The table lists the minimum direct gap and surface energy of 14 films with (100) faces, calculated with PBEsol in Quantum ESPRESSO 7.5.

| crystal | crystal structure | film | minimum direct gap (eV) | surface energy (J/m²) |
|---|---|---|---|---|
| BeO(100) | P4_2/mnm | 11.5 Å | 5.847 | 1.0 |
| Al2O3(100) | C2/m | 17.3 Å | 4.467 | 0.8 |
| HfTiO4(100) | Pmn2_1 | 5.8 Å | 4.242 | 0.4 |
| YOF(100) | P4/nmm | 5.7 Å | 3.899 | 1.2 |
| ZrO2(100) | P4_2/nmc | 3.6 Å | 3.613 | 0.9 |
| LaGaO3(100) | Pnma | 8.3 Å | 2.704 | 1.2 |
| CuAgS(100) | Cmcm | 5.9 Å | 1.624 | 0.4 |
| TiSiO4(100) | Pmn2_1 | 7.0 Å | 1.580 | 1.9 |
| Cd2HgSe2S(100) | Imm2 | 8.5 Å | 1.046 | 0.3 |
| MgZnO2(100) | Pmmn | 6.0 Å | 0.984 | 1.8 |
| Ga3In2As5(100) | C2 | 18.5 Å | 0.835 | 0.8 |
| Sc2Al2InN5(100) | C2/m | 8.8 Å | 0.697 | 2.8 |
| Ga3SbAs2(100) | C2 | 6.2 Å | 0.205 | 0.6 |
| AlIn2Cu3O6(100) | C2/m | 14.1 Å | 0.186 | 1.8 |

No clear relation between surface energy and minimum direct gap is apparent in this table. Crystals that contain oxygen, 9 in number, show a mean minimum direct gap of 3.058 eV, while the others show 0.881 eV. At the two ends of the range in minimum direct gap stand BeO(100), with 5.847 eV, and AlIn2Cu3O6(100), with 0.186 eV.